### Computed ionisation energy and band gap for a set of films with (001) faces that contain oxygen

The table below lists the ionisation energy and band gap of 12 films with (001) faces that contain oxygen, all calculated with LDA in SIESTA. All structures entering these calculations had previously been relaxed with PBEsol.

| crystal | crystal structure | film | ionisation energy (eV) | band gap (eV) |
|---|---|---|---|---|
| SrNiO2(001) | Cmcm | 7.4 Å | 3.22 | 0.15 |
| CrO2(001) | P4_2/mnm | 5.8 Å | 6.35 | 0.46 |
| SnO2(001) | P4_2/mnm | 6.4 Å | 7.04 | 0.66 |
| Ag2CO3(001) | P2_1/m | 9.8 Å | 6.36 | 1.14 |
| Ba2PbO4(001) | I4/mmm | 19.9 Å | 3.82 | 1.33 |
| MgZnO2(001) | I4_1/amd | 6.4 Å | 4.85 | 1.54 |
| ZrTiO4(001) | C2/m | 14.4 Å | 6.25 | 2.52 |
| TaInO4(001) | P2/c | 10.3 Å | 6.87 | 2.59 |
| TiGeO4(001) | I4_1/a | 5.1 Å | 7.61 | 2.76 |
| MgSiO3(001) | C2/m | 5.5 Å | 6.70 | 2.76 |
| ZnWO4(001) | P2/c | 9.9 Å | 7.88 | 2.81 |
| YNbO4(001) | P2/c | 7.9 Å | 7.35 | 3.56 |

Among all entries, the largest band gap is found for YNbO4(001) and the smallest band gap for SrNiO2(001), with values of 3.56 eV and 0.15 eV respectively. On the whole, the band gap follows the ionisation energy, with crystals of higher ionisation energy mostly showing a larger band gap. Comparing SnO2(001) with ZrTiO4(001) shows a departure from the tendency: SnO2(001) has the higher ionisation energy (7.04 eV versus 6.25 eV) but the smaller band gap (0.66 eV versus 2.52 eV).